## Point defects in crystals that contain nitrogen: distance to the site's neighbours and substitution energy

The table below lists the distance to the site's neighbours and substitution energy of 9 point defects in crystals that contain nitrogen, all calculated with PBEsol in the unnamed code.

| crystal | crystal structure | defect | mean distance to neighbours (Å) | substitution energy (eV) |
|---|---|---|---|---|
| Zr3HfCN3 | Pmmm | W-doped, cell of 32 atoms | 2.27 | 3.785 |
| Sc2GaIn2N5 | R3m | O-doped, cell of 40 atoms | 2.31 | −2.561 |
| Si3N4 | I-43d | C-doped, cell of 28 atoms | 1.82 | 3.350 |
| Sr3MnN3 | P6_3/m | B-doped, cell of 28 atoms | 1.80 | 2.983 |
| PtN2 | Pa-3 | Sb-doped, cell of 48 atoms | 2.15 | 2.427 |
| NbN | NiAs type | Al-doped, cell of 36 atoms | 2.15 | 1.920 |
| YN | P6_3/mmc | C-doped, cell of 48 atoms | 2.40 | 4.321 |
| NaNO3 | R-3c | Ge-doped, cell of 30 atoms | 1.70 | 0.213 |
| BN | – | S-doped, sheet, cell of 32 atoms | 1.90 | 4.750 |

In this table we could not see any clear relation between the distance to the site's neighbours and the substitution energy. The substitution energy ranges from −2.561 eV for O-doped Sc2GaIn2N5 up to 4.750 eV for S-doped BN.